Bulk modulus, elastic constant C33 and maximum zone-centre phonon frequency without LO shift of crystals that contain gallium

Below are 13 crystals that contain gallium. We calculated their bulk modulus, elastic constant C33 and maximum zone-centre phonon frequency without LO shift with PET-OMat-S+D3(BJ), using UPET 0.3.1.

| crystal | structure | bulk modulus (GPa) | C33 (GPa) | max. phonon at Γ, no LO shift (cm⁻¹) |
|---|---|---|---|---|
| MgGa2Se4 | R-3m | 30.4 | 35.9 | 314.0 |
| Ga2Tl2Se3S | P3m1 | 28.0 | 36.8 | 264.0 |
| Ga2TeSe | P6_3mc | 28.1 | 38.7 | 285.9 |
| GaInS2 | P-3m1 | 33.1 | 43.2 | 321.9 |
| AlGa4InSb6 | R3 | 48.4 | 101.1 | 309.7 |
| GaIn5P6 | P3m1 | 67.3 | 130.2 | 357.3 |
| Ga5InAs6 | P3m1 | 63.0 | 137.8 | 268.4 |
| GaInP2 | P3m1 | 70.6 | 157.0 | 366.5 |
| GaInBP3 | P3m1 | 88.4 | 211.7 | 725.6 |
| Al2GaP2N | P3m1 | 100.8 | 229.3 | 573.8 |
| TaGaC2 | P6_3mc | 158.8 | 241.6 | 798.3 |
| Ti2GaNi2P | R3m | 156.1 | 282.5 | 329.4 |
| Ga3In2N5 | R3m | 148.1 | 324.0 | 693.6 |

The bulk modulus spans from 28.0 GPa for Ga2Tl2Se3S to 158.8 GPa for TaGaC2. Compare the bulk modulus and elastic constant C33 columns. Mostly, where the bulk modulus is higher, the elastic constant C33 is higher too. The trend is not strict. For TaGaC2 the bulk modulus is 158.8 GPa, for Ga3In2N5 it is 148.1 GPa. So TaGaC2 has the higher bulk modulus. But the elastic constant C33 of TaGaC2 (241.6 GPa) is lower than that of Ga3In2N5 (324.0 GPa).